# Films with (110) faces that contain palladium and their calculated net spin moment per atom and density of states near the Fermi level

We calculated the net spin moment per atom and density of states near the Fermi level of 10 films with (110) faces that contain palladium using PBE as implemented in FLEUR, and the results are collected in the following table. The geometries were taken from earlier relaxations performed with PBEsol.

```
crystal	crystal structure	film	net moment per atom (μB)	DOS within 0.2 eV of the Fermi level (states/eV per atom)
Fe2PdPt(110)	Pmmm	8.7 Å	1.673	0.90
Co3Pd(110)	Pmmm	8.3 Å	1.419	0.98
Co4PdIr(110)	–	7 Å, Ir at the surface	1.393	1.24
FePd(110)	P4/mmm	9.4 Å	1.690	0.87
MnCoNiPd(110)	–	8 Å, Co at the surface	1.628	1.03
FePdRh2(110)	–	8 Å, Fe at the surface	1.115	1.34
Mn2NiPd(110)	–	8 Å, Mn at the surface	2.179	0.55
Co4CuPd(110)	–	7 Å, Cu at the surface	1.240	0.91
Co4AgPd(110)	–	7 Å, Ag at the surface	1.236	0.88
NiPd(110)	P4/mmm	11.3 Å	0.554	1.55
```

Among the crystals in the table, Mn2NiPd(110) has the largest net spin moment per atom (2.179 μB), whereas NiPd(110) has the smallest (0.554 μB). A lower density of states near the Fermi level is mostly found in crystals whose net spin moment per atom is larger. Not all pairs follow the trend. For MnCoNiPd(110), the net spin moment per atom is larger than for Co4AgPd(110) (1.628 μB against 1.236 μB), while the density of states near the Fermi level of MnCoNiPd(110) (1.03 states/eV per atom) is higher than that of Co4AgPd(110) (0.88 states/eV per atom).